The table lists 12 crystals of space group P-6 that contain germanium. For each, it gives the formation energy, density and lattice parameter a. The values were calculated with MACE-MPA-0 in MACE 0.3.16.

| crystal | formation energy (eV/atom) | density (g/cm³) | a (Å) |
|---|---|---|---|
| Ni3Pd3Si2Ge | −0.5707 | 8.8 | 6.1699 |
| Nb3Co3SiGe2 | −0.4823 | 8.3 | 6.2682 |
| Ti3Ni3SiGe2 | −0.6957 | 6.6 | 6.1590 |
| Ni4SiGe | −0.4284 | 8.1 | 6.5557 |
| Ti3Pt3Si2Ge | −0.8793 | 10.4 | 6.5124 |
| Pt4SiGe | −0.4873 | 15.9 | 6.5766 |
| Hf3Co3SiGe2 | −0.6955 | 10.9 | 6.4464 |
| Co3Mo3SiGe2 | −0.2419 | 9.1 | 5.9989 |
| Ti3Ni3Si2Ge | −0.7495 | 6.2 | 6.1247 |
| Pd4SiGe | −0.6197 | 9.7 | 6.6231 |
| Ta3Ru3SiGe2 | −0.4545 | 12.2 | 6.4520 |
| Hf3Rh3SiGe2 | −0.9429 | 11.4 | 6.6565 |

Co3Mo3SiGe2 had the highest formation energy in the table, −0.2419 eV/atom. Hf3Rh3SiGe2 had the lowest, −0.9429 eV/atom. Lattice parameter a and formation energy showed no clear relation in this table. In Ni4SiGe −0.4284 eV/atom, Pd4SiGe −0.6197 eV/atom, Pt4SiGe −0.4873 eV/atom, one element moved down its group. The formation energy followed no single direction. The 3 crystals that contain titanium had a mean formation energy of −0.7748 eV/atom. The others averaged −0.5470 eV/atom. The results did not tell us which crystals can be made. Some of them exist only on paper.